Crystals of space group Fm-3m: band gaps

Band gaps were calculated for 8 crystals of space group Fm-3m with rev-vdW-DF2 in Quantum ESPRESSO and are collected below. Structures relaxed beforehand with PBEsol. Mean atomic mass is not a calculated result. It follows from the formula.

| crystal | mean atomic mass (u) | band gap (eV) |
|---|---|---|
| Rb2TiCl6 | 47.94 | 2.13 |
| Rb2HfCl6 | 62.46 | 4.03 |
| Cs2InAuBr6 | 105.70 | 0.00 |
| Cs2SnCl6 | 66.36 | 2.50 |
| Cs2SnBr6 | 95.99 | 1.19 |
| Cs2InBiBr6 | 106.90 | 0.44 |
| Cs2InSbBr6 | 98.18 | 0.00 |
| Cs2ScInBr6 | 90.50 | 2.10 |

3 crystals contain chlorine. Their mean band gap is 2.89 eV, against 0.75 eV for the rest. Where the mean atomic mass is higher, the band gap is mostly smaller. Cs2InBiBr6 vs Cs2InSbBr6: the mean atomic mass of Cs2InBiBr6 is higher (106.90 u vs 98.18 u), its band gap larger (0.44 eV vs 0.00 eV). Contrary to the trend.